**Calculated band gap, lattice thermal conductivity at 300 K and elastic constant C13 of crystals that contain selenium**

Calculations with PBEsol in VASP give the band gap, lattice thermal conductivity at 300 K and elastic constant C13 of the 9 crystals that contain selenium listed here.

| crystal | structure | band gap (eV) | lattice thermal conductivity at 300 K (W/(m K)) | C13 (GPa) |
|---|---|---|---|---|
| In2CdSe4 | I-4 | 0.85 | 3 | 24 |
| CsYSe2 | R-3m | 1.65 | 2 | 24 |
| Zn3CdSe4 | P-4m2 | 0.94 | 8 | 52 |
| MgZnSe2 | P-4m2 | 1.75 | 13 | 47 |
| Ca2MgSe3 | P-3m1 | 2.04 | 6 | 36 |
| NaNbSe2 | P6_3/mmc | 0.48 | 9 | 36 |
| MgZn3Se4 | P3m1 | 1.39 | 11 | 37 |
| KLiSe | P4/nmm | 2.58 | 4 | 18 |
| CsScSe2 | R-3m | 1.15 | 3 | 25 |

The highest elastic constant C13 in the table belongs to Zn3CdSe4 (52 GPa), the lowest to KLiSe (18 GPa). There is a tendency for a higher elastic constant C13 to go with a higher lattice thermal conductivity at 300 K. One counterexample is Zn3CdSe4, whose elastic constant C13 of 52 GPa is higher than that of MgZn3Se4 (37 GPa), although its lattice thermal conductivity at 300 K, 8 W/(m K), is lower than the 11 W/(m K) of MgZn3Se4. On average, the elastic constant C13 is 45 GPa for the 3 crystals that contain zinc and 27 GPa for the rest.